We calculated the minimum direct gap and volume per atom of 6 crystals of space group P6_3mc that contain sulfur with WC, using GPAW, and collected the results in this table.

| crystal | minimum direct gap (eV) | volume per atom (Å³) |
|---|---|---|
| CdHgS2 | 0.16 | 25.178 |
| MgHgS2 | 0.74 | 24.102 |
| BeHgS2 | 0.75 | 19.333 |
| CdZnS2 | 1.25 | 21.823 |
| ZnHgS2 | 0.36 | 22.257 |
| ZnS | 2.07 | 19.204 |

CdHgS2 comes out on top for volume per atom with 25.178 Å³, while ZnS sits at the bottom with 19.204 Å³. On the whole, a larger minimum direct gap goes along with a smaller volume per atom in this table. Compare MgHgS2 with ZnHgS2. Although the minimum direct gap of MgHgS2 is larger (0.74 eV against 0.36 eV), its volume per atom is larger, at 24.102 Å³ against 22.257 Å³.